Mean nearest-neighbour distance and work function of films with (010) faces

We report here the mean nearest-neighbour distance and work function of 16 films with (010) faces, as calculated at the PBEsol level in SIESTA.

| crystal | crystal structure | film | mean nearest-neighbour distance (Å) | work function (eV) |
|---|---|---|---|---|
| SrZn2Si2(010) | Imm2 | 6.6 Å | 2.6226 | 3.57 |
| VGeO4(010) | Cmmm | 9.7 Å | 1.8611 | 5.26 |
| PtSi(010) | Pnma | 9.1 Å | 2.3876 | 4.97 |
| In2Sn(010) | C2/m | 5.0 Å | 3.1557 | 4.01 |
| MgCu2O3(010) | Pmmn | 14.0 Å | 1.9669 | 5.53 |
| NiPtGe2(010) | Pmc2_1 | 18.2 Å | 2.4069 | 4.62 |
| AgSe(010) | C2/c | 6.2 Å | 2.6419 | 4.98 |
| CoNiAs2(010) | Pnnm | 12.5 Å | 2.3241 | 4.80 |
| TiSi(010) | Pnma | 7.3 Å | 2.4429 | 3.80 |
| AuPdSn8(010) | C222 | 17.4 Å | 2.7931 | 3.92 |
| Zr2TiNi3(010) | – | 15 Å, Ti at the surface | 2.5527 | 3.59 |
| YPt(010) | Pnma | 9.0 Å | 2.8299 | 3.12 |
| Al2CuAg2(010) | Immm | 7.8 Å | 2.6337 | 4.18 |
| InPb(010) | C2/m | 3.4 Å | 3.1581 | 3.78 |
| Ni2Pt(010) | P2_1/m | 6.7 Å | 2.4350 | 4.44 |
| InS(010) | Pnnm | 16.0 Å | 2.5881 | 4.25 |

The work function broadly decreases as the mean nearest-neighbour distance increases across the table. The comparison of In2Sn(010) with SrZn2Si2(010) runs counter to this trend. Although In2Sn(010) has the larger mean nearest-neighbour distance of the two (3.1557 Å against 2.6226 Å), its work function is larger (4.01 eV against 3.57 eV). SrZn2Si2(010) and AgSe(010) have almost the same mean nearest-neighbour distance (2.6226 Å and 2.6419 Å) but clearly different values of the work function (3.57 eV and 4.98 eV).